### Crystals of three elements and their band gap, formation energy and effective electron mass

Each row is one of 8 crystals of three elements. The columns give the band gap, formation energy and effective electron mass. These are calculated values (PBE, GPAW).

| crystal | structure | band gap (eV) | formation energy (eV/atom) | electron mass (mₑ) |
|---|---|---|---|---|
| Mg3ZnF8 | Pmmm | 5.333 | −3.206 | 0.6 |
| Mg3HgF8 | Pmmm | 2.902 | −2.929 | 0.7 |
| HfSi2O6 | C2 | 5.066 | −2.866 | 0.6 |
| ZnSnO3 | Ibam | 1.444 | −1.333 | 0.3 |
| RbGeI3 | P2_1/m | 2.338 | −0.929 | 0.6 |
| MnZn4S5 | P6_3mc | 0.474 | −0.752 | 2.5 |
| Be2HgS3 | P6_3mc | 1.085 | −0.634 | 0.2 |
| GeSeS | I2_12_12_1 | 1.837 | −0.292 | 0.8 |

Crystals with a higher formation energy tend to have a smaller band gap. Compare GeSeS (formation energy −0.292 eV/atom, band gap 1.837 eV) with MnZn4S5 (formation energy −0.752 eV/atom, band gap 0.474 eV). GeSeS has the higher formation energy, yet the larger band gap.